Calculated maximum atomic spin moment and maximum gap near the Fermi level of 11 hydrogen interstitials (HSE06@PBE, GPAW 26.7.0). Geometries come from a prior relaxation with PBEsol.

```
crystal   crystal structure                                                                       defect  max. spin moment of an atom (μB)  max. gap near the Fermi level (eV)
RbH               rock salt                                             H interstitial, cell of 33 atoms                             0.029                               2.563
BaHCl                P4/nmm                                             H interstitial, cell of 25 atoms                             0.058                               3.087
Mg3B2O6                Pnnm                                             H interstitial, cell of 45 atoms                             0.083                               3.632
Al2PbS4                Cccm                                             H interstitial, cell of 29 atoms                             0.113                               1.978
BaSe              rock salt                                             H interstitial, cell of 33 atoms                             0.126                               1.231
GeSiC2                 P3m1                                             H interstitial, cell of 37 atoms                             0.143                               2.117
BN                   Cmc2_1  H interstitial, +1.6% biaxial strain in the (11-20) plane, cell of 33 atoms                             0.153                               2.961
AlN                wurtzite                                             H interstitial, cell of 49 atoms                             0.186                               2.434
ZnS                P4_2/mnm                                             H interstitial, cell of 33 atoms                             0.209                               1.567
RbF               rock salt                                             H interstitial, cell of 33 atoms                             0.261                               4.996
Y2TaNbO8                 C2                                             H interstitial, cell of 25 atoms                             0.594                               4.014
```

These entries show no clear dependence of the maximum atomic spin moment on the maximum gap near the Fermi level. The maximum gap near the Fermi level is largest for the H interstitial in RbF (4.996 eV) and smallest for the H interstitial in BaSe (1.231 eV).